The table holds 14 crystals that contain indium with their minimum optical phonon frequency, elastic constant C33 and elastic constant C13, all calculated with SevenNet-0 using SevenNet.

| crystal | min. optical phonon at Γ (cm⁻¹) | C33 (GPa) | C13 (GPa) |
|---|---|---|---|
| ZrInCN (P4/mmm) | 115.8 | 420.86 | 124.53 |
| AlInBiSb (R3m) | 37.5 | 51.36 | 25.94 |
| Ga5InSb6 (R3) | 44.0 | 62.94 | 27.17 |
| Zn2In2CdO6 (R3m) | 42.0 | 189.06 | 84.97 |
| Zr3HfAlInN2 (P3m1) | 45.4 | 194.91 | 119.71 |
| ScAl2InO6 (R3) | 160.1 | 228.09 | 93.60 |
| InNiAu (P6_3/mmc) | -35.7 | 153.31 | 92.77 |
| TiGaInAs3 (P3m1) | 35.7 | 82.63 | 33.51 |
| InNiAu (P3m1) | 42.6 | 107.85 | 96.06 |
| Ce2InO2 (I4/mmm) | 83.4 | 108.93 | 49.22 |
| InAuTeSe (R3m) | 18.4 | 28.82 | 12.56 |
| In3TlP4 (P3m1) | 35.9 | 80.07 | 35.23 |
| Sc4InN5 (R3m) | 62.0 | 227.29 | 93.50 |
| ScInCdO4 (R3m) | 55.7 | 202.78 | 90.27 |

The minimum optical phonon frequency runs from -35.7 cm⁻¹ for InNiAu (P6_3/mmc) up to 160.1 cm⁻¹ for ScAl2InO6. The minimum optical phonon frequency and the elastic constant C33 tend to rise together in this table, although a few rows break the pattern. Compare Ga5InSb6 and InNiAu (P6_3/mmc). The minimum optical phonon frequency of Ga5InSb6 is higher (44.0 cm⁻¹ against -35.7 cm⁻¹), and still its elastic constant C33 is lower (62.94 GPa against 153.31 GPa). Ce2InO2 and Zr3HfAlInN2 also go against the trend. Ce2InO2 has the higher minimum optical phonon frequency of the two (83.4 cm⁻¹ against 45.4 cm⁻¹), but its elastic constant C33 is lower than that of Zr3HfAlInN2 (108.93 GPa against 194.91 GPa). Mean minimum optical phonon frequency: 8.4 cm⁻¹ over the 3 crystals that contain gold, 65.2 cm⁻¹ over all others. I have written imaginary phonon frequencies as negative values in the table. A structure with any of them is not stable in this form.